The table below lists the calculated volume per atom and maximum zone-centre phonon frequency without LO shift of 9 crystals that contain selenium. All values were obtained with r2SCAN in VASP.

```
crystal     structure  volume per atom (Å³)  max. phonon at Γ, no LO shift (cm⁻¹)
Bi2SeO2        I4/mmm                 18.66                                   435
AlAuSe2         P-3m1                 20.15                                   321
ZrTaSe2         P-6m2                 21.82                                   287
Ca2MgSe3        P-3m1                 24.21                                   290
MgHg3Se2S2        R3m                 26.97                                   297
MgPb2TeSe2      P-3m1                 28.12                                   214
Sn2TeSe        P4/mmm                 29.92                                    71
Cd3SnTeSe3       P3m1                 32.20                                   178
CdPbTeSe         Pmm2                 37.42                                   157
```

As a rule, though not without exceptions, a higher maximum zone-centre phonon frequency without LO shift goes along with a smaller volume per atom in this set. The trend does not hold for MgHg3Se2S2 and ZrTaSe2. Although the maximum zone-centre phonon frequency without LO shift of MgHg3Se2S2, 297 cm⁻¹, is higher than that of ZrTaSe2, 287 cm⁻¹, its volume per atom is larger, at 26.97 Å³ against 21.82 Å³.

Averaged over the 4 crystals that contain tellurium, the volume per atom is 31.92 Å³, compared with 22.36 Å³ for the remaining ones. Of all the entries, CdPbTeSe reaches the largest volume per atom, 37.42 Å³, whereas Bi2SeO2 shows the smallest, 18.66 Å³.